The following 11 crystals that contain molybdenum are shown with density and maximum zone-centre phonon frequency without LO shift. The calculations used PET-OMat-S and were run in UPET. Unlike the other values, the mean atomic mass follows directly from the formula.

```
crystal      structure  density (g/cm³)  max. phonon at Γ, no LO shift (cm⁻¹)  mean atomic mass (u)
WMoO6             P4mm              5.5                                963.79                  47.0
HfV2MoO8            P2              5.5                                757.53                  42.0
Co2NiMo2Si4       P3m1              6.4                                349.21                  53.4
Ti2VMo2N5         I4mm              7.0                                650.06                  40.9
Zr3Mo2N5          R-3m              7.9                                546.44                  53.6
RuMoSiGe          Pmm2              8.8                                329.77                  74.4
Co2MoGe        Heusler              9.3                                189.70                  71.6
Ni2Mo         P6_3/mmc              9.7                                417.23                  71.1
CoAgMo6           Pm-3             10.1                                254.79                  92.8
TaWMo3              Cm             13.3                                238.92                 130.5
Ta2W3Mo           Cmm2             16.7                                221.42                 168.2
```

Of these crystals, WMoO6 has the highest maximum zone-centre phonon frequency without LO shift, at 963.79 cm⁻¹. Co2MoGe has the lowest maximum zone-centre phonon frequency without LO shift, at 189.70 cm⁻¹. In general, the higher the maximum zone-centre phonon frequency without LO shift, the lower the mean atomic mass. This does not hold for WMoO6 and Ti2VMo2N5. WMoO6 has the higher maximum zone-centre phonon frequency without LO shift of the two, 963.79 cm⁻¹ against 650.06 cm⁻¹. Its mean atomic mass of 47.0 u is higher than the 40.9 u of Ti2VMo2N5. CoAgMo6 and Co2MoGe likewise do not follow the tendency. With 254.79 cm⁻¹, the maximum zone-centre phonon frequency without LO shift of CoAgMo6 is higher than the 189.70 cm⁻¹ of Co2MoGe. Its mean atomic mass of 92.8 u is nonetheless higher than 71.6 u. Averaged over the 3 crystals that contain cobalt, the maximum zone-centre phonon frequency without LO shift is 264.57 cm⁻¹. For the others it is 515.64 cm⁻¹.